Memo on maximum gap near the Fermi level, distance to the site's neighbours and change in volume per atom of point defects in crystals that contain antimony

The maximum gap near the Fermi level, distance to the site's neighbours and change in volume per atom of 6 point defects in crystals that contain antimony are tabulated below. I obtained them from calculations with PBE+D3(BJ), carried out in Quantum ESPRESSO.

```
crystal      crystal structure                      defect  max. gap near the Fermi level (eV)  mean distance to neighbours (Å)  change in volume (%)
Sb2S3                     Pnma  Bi-doped, cell of 40 atoms                               1.169                            2.710                 0.291
BiSbTe2S                   R3m                    14.3% Pb                               0.522                            2.869                 0.138
Sr4Sb2O                 I4/mmm                      25% Bi                               0.331                            2.609                -0.005
PbBi2Sb2Te7               P3m1  Ge-doped, cell of 36 atoms                               0.217                            3.063                -0.773
BiSbTe2Se                  R3m  Zn-doped, cell of 35 atoms                               0.205                            2.837                -1.751
BiSb3Se6                   R3m                     16.7% P                               0.238                            2.713                -4.849
```

Bi-doped Sb2S3 has the largest maximum gap near the Fermi level in the table, at 1.169 eV, and Zn-doped BiSbTe2Se the smallest maximum gap near the Fermi level, at 0.205 eV. In general, a larger change in volume per atom goes with a larger maximum gap near the Fermi level in this set, with some exceptions. An example against the trend: Ge-doped PbBi2Sb2Te7 has a larger change in volume per atom than BiSb3Se6 with 16.7% P, -0.773 % compared with -4.849 %, and still a smaller maximum gap near the Fermi level, 0.217 eV compared with 0.238 eV.